## Point defects in crystals that contain lead compared by gap between filled and empty levels and maximum atomic spin moment

For 8 point defects in crystals that contain lead, gap between filled and empty levels and maximum atomic spin moment were calculated with r2SCAN+rVV10 in the unnamed plane-wave code and are tabulated below. Geometries come from an earlier relaxation with PBEsol.

| crystal | crystal structure | defect | gap between filled and empty levels (eV) | max. spin moment of an atom (μB) |
|---|---|---|---|---|
| BaTaAlPbO6 | F-43m | N-doped, cell of 30 atoms | 0.000 | 0.606 |
| HfTiPb2O6 | Pmm2 | Nb-doped, cell of 40 atoms | 0.000 | 0.162 |
| PbClF | Pmmn | Cl vacancy, −2% biaxial strain in the (100) plane, cell of 23 atoms | 0.421 | 0.026 |
| HfPbO3 | Pbam | In-doped, cell of 40 atoms | 0.508 | 0.155 |
| Sn3PbO4 | – | Sn vacancy (site 1 of 2), sheet, cell of 31 atoms | 0.588 | 0.107 |
| PbCl2 | Pnma | Cl vacancy (3-fold site), cell of 23 atoms | 0.784 | 0.182 |
| WPbO4 | I4_1/a | Cl-doped, cell of 24 atoms | 0.813 | 0.311 |
| ScTaPb2O6 | Amm2 | In-doped, cell of 40 atoms | 0.826 | 0.156 |

No clear trend links the maximum atomic spin moment to the gap between filled and empty levels for these crystals.